Density, volume per atom and minimum optical phonon frequency of crystals of space group R3m, calculated values

I calculated the density, volume per atom and minimum optical phonon frequency of 16 crystals of space group R3m with PBE in VASP. The results are in the table. The mean atomic mass is not an output of the calculations but is fixed by the formula.

| crystal | density (g/cm³) | volume per atom (Å³) | mean atomic mass (u) | min. optical phonon at Γ (cm⁻¹) |
|---|---|---|---|---|
| MgSiN2 | 3.0 | 11.1 | 20.10 | 203.8 |
| B2PN | 3.1 | 8.9 | 16.65 | 296.8 |
| NaNbO3 | 4.3 | 12.7 | 32.78 | 90.4 |
| Al2In3As4P | 4.6 | 26.4 | 72.91 | 33.5 |
| AlInAs2 | 4.6 | 26.4 | 72.91 | 56.1 |
| LiBTe2 | 4.7 | 23.9 | 68.24 | 29.1 |
| GaInAsP | 4.8 | 25.1 | 72.61 | 55.8 |
| AlGaO3 | 4.9 | 9.9 | 28.94 | 170.2 |
| Zn3Cd2Te3Se2 | 5.4 | 29.6 | 96.17 | 22.6 |
| ScInCdO4 | 5.6 | 14.2 | 48.03 | 57.8 |
| GeTe | 5.9 | 28.2 | 100.11 | 92.0 |
| InGaZnO4 | 6.1 | 12.2 | 44.85 | 85.7 |
| CdHgTeS | 6.2 | 31.4 | 118.16 | 22.5 |
| Cu3AuSO | 6.9 | 17.6 | 72.61 | 27.7 |
| RbTaO3 | 7.6 | 13.7 | 62.88 | 139.9 |
| HfTiPb2O6 | 9.0 | 13.6 | 73.68 | -43.2 |

The minimum optical phonon frequency ranges from -43.2 cm⁻¹ for HfTiPb2O6 to 296.8 cm⁻¹ for B2PN. The minimum optical phonon frequency and the mean atomic mass mostly run opposite: where the minimum optical phonon frequency is higher, the mean atomic mass tends to be lower.

An exception is GeTe: its minimum optical phonon frequency is higher than that of LiBTe2 (92.0 cm⁻¹ against 29.1 cm⁻¹), yet its mean atomic mass is higher (100.11 u against 68.24 u). For NaNbO3 and GeTe, the minimum optical phonon frequency hardly differs (90.4 cm⁻¹, 92.0 cm⁻¹), while the mean atomic mass does (32.78 u, 100.11 u). PBE usually gives volumes slightly larger than measured, and so densities slightly too low. One point on the phonon frequencies: the negative values are imaginary frequencies, which means this form of the structure is not stable.